For 7 films with (100) faces that contain silicon, the table reports the work function and mean nearest-neighbour distance, computed at the PBEsol level in GPAW.

| crystal | crystal structure | film | work function (eV) | mean nearest-neighbour distance (Å) |
|---|---|---|---|---|
| Zr2HfTiSi4(100) | – | 7 Å, Hf at the surface | 3.6 | 2.51 |
| LiZrSiAs(100) | P4/nmm | 3.6 Å | 4.4 | 2.50 |
| CoPdSiGe(100) | P2_1 | 9.4 Å | 4.6 | 2.38 |
| BaSrSi4(100) | I-4m2 | 6.7 Å | 3.3 | 2.62 |
| HfCo2Si2(100) | I4/mmm | 3.7 Å | 4.7 | 2.31 |
| CoNiSi4(100) | P4/nmm | 3.8 Å | 4.7 | 2.28 |
| Hf2Si3Ge(100) | C2 | 4.4 Å | 4.2 | 2.51 |

As a tendency, the work function is smaller for crystals whose mean nearest-neighbour distance is larger. Zr2HfTiSi4(100) and LiZrSiAs(100) differ little in the mean nearest-neighbour distance, at 2.51 Å and 2.50 Å, but their work function, 3.6 eV and 4.4 eV, is distinctly different. The mean work function is 4.7 eV for the 3 crystals that contain cobalt and 3.9 eV for the rest of the table.